We calculated mean nearest-neighbour distance, density and band gap for 12 crystals that contain fluorine. The runs used PBEsol in Quantum ESPRESSO. Results are in the table. Unlike the other columns, mean atomic mass is not a calculated value. It is set by the formula.

```
crystal           mean nearest-neighbour distance (Å)  mean atomic mass (u)  density (g/cm³)  band gap (eV)
Li2MnO2F (Cc)                                   1.936                    20              3.8          0.296
InF3 (R-3c)                                     2.073                    43              4.7          4.206
CdF2 (P3_121)                                   2.203                    50              6.4          2.101
SrPbNF (R3m)                                    2.417                    82              6.8          1.520
AlSbP2F2 (P2/m)                                 2.050                    41              3.7          0.000
CdSnF6 (R-3)                                    2.013                    43              4.7          3.908
Y2CF (R-3m)                                     2.463                    52              5.5          0.000
Cs3LiF4 (Pm-3m)                                 2.879                    60              4.2          4.294
KLi3F4 (Pm-3m)                                  2.304                    17              2.3          5.859
K2BrF (P4/mmm)                                  3.055                    44              2.6          4.620
Cs2BrF (Heusler)                                3.466                    91              4.7          4.809
SrAgSF (P4/nmm)                                 2.551                    62              5.7          1.220
```

- The trend is positive. Crystals whose mean nearest-neighbour distance is larger usually show a higher mean atomic mass.
- The trend fails for K2BrF and SrPbNF. Of the two, K2BrF has the larger mean nearest-neighbour distance, at 3.055 Å against 2.417 Å. Yet its mean atomic mass of 44 u is lower than the 82 u of SrPbNF.
- Compare SrPbNF and Y2CF. Mean nearest-neighbour distance: 2.417 Å and 2.463 Å, almost equal. Mean atomic mass: 82 u and 52 u, clearly apart.